Computed elastic constant C13 and Debye temperature for a set of crystals that contain magnesium

The elastic constant C13 and Debye temperature given here for 20 crystals that contain magnesium were obtained by calculation, with MACE-MPA-0 as the method and MACE 0.3.16 as the code.

\begin{tabular}{lrrr}
\hline
crystal & structure & C13 (GPa) & elastic Debye temperature (K) \\
\hline
MgCdO2 & P3m1 & 68.5 & 344 \\
MgCl2 & I-42d & 5.0 & 154 \\
MgTiZnSnO6 & R3 & 51.8 & 478 \\
MgAlGa3CdSe8 & R3m & 36.1 & 231 \\
Mg3Zn2CdSe6 & P3m1 & 29.3 & 236 \\
MgCd2Co3O6 & P3m1 & 90.6 & 309 \\
Mg2TeSe & R3m & 29.0 & 220 \\
Li4MgRh2Pb & R3m & 26.1 & 243 \\
MgAl2N2 & R-3m & 59.9 & 720 \\
Mg2PCl & R3m & 13.6 & 244 \\
CaMgHf2P4 & P4/mmm & 35.6 & 389 \\
Mg5SeS4 & R3m & 36.2 & 331 \\
Mg3CdO4 & P-4m2 & 89.3 & 438 \\
Mg2Zn2SeS3 & P3m1 & 37.0 & 320 \\
MgTiBi2O6 & R-3 & 40.1 & 401 \\
SrMgTe2 & P4/mmm & 15.9 & 232 \\
Mg6TeS5 & P3m1 & 37.2 & 290 \\
Mg2Mn3AlSe8 & R-3m & 38.7 & 227 \\
MgCdGe2O6 & R3 & 76.9 & 533 \\
Mg3Zn2CdO6 & P3m1 & 81.2 & 548 \\
\hline
\end{tabular}

Of the crystals in the table, MgAl2N2 has the highest Debye temperature, at 720 K, and MgCl2 the lowest Debye temperature, at 154 K. The two properties tend to move together: where the elastic constant C13 is higher, the Debye temperature is usually higher too.

Not every pair fits the tendency. The elastic constant C13 of MgCd2Co3O6 (90.6 GPa) is higher than that of MgTiZnSnO6 (51.8 GPa), but the Debye temperature of MgCd2Co3O6, 309 K, is lower than the 478 K found for MgTiZnSnO6. Likewise, Mg2Mn3AlSe8 has a higher elastic constant C13 than Mg2PCl (38.7 GPa against 13.6 GPa), and still the Debye temperature of Mg2Mn3AlSe8 is lower, with 227 K compared with 244 K. A mean Debye temperature of 436 K is found for the 7 crystals that contain oxygen, and one of 295 K for the remaining crystals.